The values in the following table are longitudinal speed of sound, Grüneisen parameter and density of states near the Fermi level for 12 crystals that contain palladium, all computed with PBEsol in VASP.

```
crystal    structure  longitudinal speed of sound (km/s)  Grüneisen parameter at 300 K  DOS within 0.2 eV of the Fermi level (states/eV per atom)
BePd2         I4/mmm                                 5.4                          2.03                                                       0.32
GaPd           P2_13                                 4.8                          2.23                                                       0.27
Pd3Rh     Cu3Au type                                 5.2                          2.27                                                       1.83
LuPd2Si2      I4/mmm                                 4.9                          2.01                                                       0.50
VPd2            Immm                                 5.7                          2.19                                                       0.83
InAuPd2        P-3m1                                 3.8                          2.70                                                       0.45
LiMgPdSn       F-43m                                 4.7                          1.88                                                       0.27
InPd       CsCl type                                 4.1                          2.95                                                       0.35
Li2AlPd        F-43m                                 5.2                          1.45                                                       0.37
LuPd2Sn      Heusler                                 3.9                          2.81                                                       0.44
LaPd3     Cu3Au type                                 4.4                          2.28                                                       0.24
CaPd2As2      I4/mmm                                 4.4                          2.27                                                       0.36
```

VPd2 has the highest longitudinal speed of sound here, at 5.7 km/s, and InAuPd2 the lowest, at 3.8 km/s. Broadly, a larger Grüneisen parameter comes with a lower longitudinal speed of sound in this table, although the pattern is not strict. For Pd3Rh and LiMgPdSn the order is different: Pd3Rh has the larger Grüneisen parameter (2.27 versus 1.88), while its longitudinal speed of sound (5.2 km/s) is higher than that of LiMgPdSn (4.7 km/s).